### Table of refractive index, transverse speed of sound, longitudinal speed of sound and Young's modulus for crystals that contain sulfur

PBEsol calculations in VASP gave the refractive index, transverse speed of sound, longitudinal speed of sound and Young's modulus listed here for 9 crystals that contain sulfur. These calculations say nothing about whether each crystal can be made, and some of them have only been proposed on paper.

| crystal | long-wavelength refractive index | transverse speed of sound (km/s) | longitudinal speed of sound (km/s) | Young's modulus (GPa) |
|---|---|---|---|---|
| Mg6TeSO12 (R-3) | 1.81 | 4.29 | 7.7 | 187 |
| Sr2MgSO6 (Fm-3m) | 1.95 | 4.48 | 7.5 | 252 |
| NaLi5S3 (Imm2) | 1.97 | 3.73 | 6.4 | 59 |
| Mg3Se2S (Cmc2_1) | 2.13 | 2.31 | 5.0 | 42 |
| MgZnS2 (P-4m2) | 2.24 | 2.81 | 5.7 | 65 |
| Sr4Se3S (Pm-3m) | 2.30 | 2.62 | 4.5 | 75 |
| MgZnCd2S4 (Pm) | 2.36 | 2.22 | 4.7 | 54 |
| ZnBeS2 (R3m) | 2.39 | 3.61 | 6.5 | 115 |
| ZnIn2S4 (I-4) | 2.53 | 2.16 | 3.8 | 51 |

At 2.53, the refractive index of ZnIn2S4 is the highest in the table. At 1.81, that of Mg6TeSO12 is the lowest. On the whole, the transverse speed of sound is lower where the refractive index is higher. Compare ZnBeS2 and Mg3Se2S: the refractive index of ZnBeS2 is higher (2.39 against 2.13), but its transverse speed of sound is higher (3.61 km/s against 2.31 km/s). Mean refractive index: 2.38 for the 4 crystals that contain zinc, 2.03 for the others.